Calculated density and mean nearest-neighbour distance for crystals of three elements

Below you will find density and mean nearest-neighbour distance of 13 crystals of three elements. The numbers come from PBE calculations run in VASP 6.6.1.

\begin{tabular}{lrr}
\hline
crystal & density (g/cm³) & mean nearest-neighbour distance (Å) \\
\hline
KCrF3 (C2/m) & 3.24 & 2.16 \\
AgBiO2 (C2/c) & 8.83 & 2.25 \\
Cd4CBr4 (I4/mmm) & 6.40 & 2.69 \\
Li4AgCl5 (I4/mmm) & 2.79 & 2.54 \\
Pt4Si3Pb3 (P-6m2) & 10.98 & 2.57 \\
ZrFeP (P-62m) & 6.90 & 2.49 \\
LiMgF3 (Cmcm) & 2.87 & 1.99 \\
Mg2Zn5O7 (R3m) & 4.69 & 2.00 \\
TaNbMo2 (P2/m) & 11.47 & 2.77 \\
CuAu2Sn3 (P-3m1) & 10.11 & 2.75 \\
YInAu (P-62m) & 9.54 & 2.94 \\
TaWSb2 (P-6m2) & 12.22 & 2.77 \\
ZrGeO4 (P2\_12\_12) & 5.66 & 1.94 \\
\hline
\end{tabular}

Sorting by density mostly sorts by mean nearest-neighbour distance as well: crystals with a higher density generally show a larger mean nearest-neighbour distance. Compare ZrGeO4 with Li4AgCl5: ZrGeO4 has the higher density, 5.66 g/cm³ against 2.79 g/cm³, and still its mean nearest-neighbour distance is smaller, 1.94 Å against 2.54 Å. TaWSb2 comes out on top for density with 12.22 g/cm³, while Li4AgCl5 sits at the bottom with 2.79 g/cm³.